For 8 crystals that contain ruthenium, the shear modulus and transverse speed of sound given below were calculated at the PET-OMAD-S level using UPET.

<table>
<tr><th>crystal</th><th>structure</th><th>shear modulus (GPa)</th><th>transverse speed of sound (km/s)</th></tr>
<tr><td>AgRu3</td><td>P4/mmm</td><td>117.2</td><td>3.1</td></tr>
<tr><td>TiRu5W4</td><td>P4/mmm</td><td>114.2</td><td>2.8</td></tr>
<tr><td>Ti3RuOs2</td><td>P-3m1</td><td>114.0</td><td>3.1</td></tr>
<tr><td>Ru2SiGe</td><td>P3m1</td><td>97.8</td><td>3.2</td></tr>
<tr><td>Cu3AgRu4</td><td>R-3m</td><td>76.3</td><td>2.6</td></tr>
<tr><td>Ti2CuRu</td><td>P4/mmm</td><td>65.3</td><td>2.9</td></tr>
<tr><td>NbRuSi</td><td>half-Heusler</td><td>37.0</td><td>2.2</td></tr>
<tr><td>InRuPb</td><td>Imma</td><td>35.9</td><td>1.8</td></tr>
</table>

Of all entries, the shear modulus is highest for AgRu3, at 117.2 GPa, and lowest for InRuPb, at 35.9 GPa. The table shows a tendency for transverse speed of sound and shear modulus to increase together: where the transverse speed of sound is higher, the shear modulus is mostly higher. Ru2SiGe and TiRu5W4 run against this tendency. The transverse speed of sound of Ru2SiGe is higher (3.2 km/s against 2.8 km/s), yet its shear modulus is lower (97.8 GPa against 114.2 GPa).